**Computed volume per atom, Poisson's ratio and bulk modulus for crystals with the Heusler structure**

Here are 14 crystals with the Heusler structure, each with its volume per atom, Poisson's ratio and bulk modulus as calculated with PBEsol in VASP 6.6.1.

```
crystal  volume per atom (Å³)  Poisson's ratio  bulk modulus (GPa)
VGaNi2                  11.72             0.41              206.10
AlCo2Ru                 12.02             0.33              216.61
MnCo2Sb                 13.03             0.32              180.12
HfZnCu2                 14.09             0.35              145.97
ScGaCu2                 14.20             0.34              119.67
Li2AgAu                 14.55             0.38               60.79
LiIn2Ir                 16.74             0.34              118.60
HfInPd2                 17.15             0.39              165.32
YInCu2                  17.48             0.31               97.33
LuPd2Sn                 18.15             0.39              132.91
Lu2MgIn                 23.96             0.29               60.71
Sr2AuP                  25.51             0.25               51.04
LaTlHg2                 25.60             0.39               60.75
CsNa2Sb                 31.86             0.28               19.23
```

- Of all entries, AlCo2Ru has the highest bulk modulus (216.61 GPa) and CsNa2Sb the lowest bulk modulus (19.23 GPa).
- Ordering the crystals by rising bulk modulus puts them roughly in order of falling volume per atom.
- Compare LuPd2Sn and Li2AgAu. The bulk modulus is 132.91 GPa for LuPd2Sn and 60.79 GPa for Li2AgAu, so LuPd2Sn has the higher bulk modulus. Still, its volume per atom of 18.15 Å³ is larger than the 14.55 Å³ of Li2AgAu.
- Li2AgAu and LaTlHg2 have nearly the same bulk modulus (60.79 GPa and 60.75 GPa) but clearly different volume per atom (14.55 Å³ and 25.60 Å³).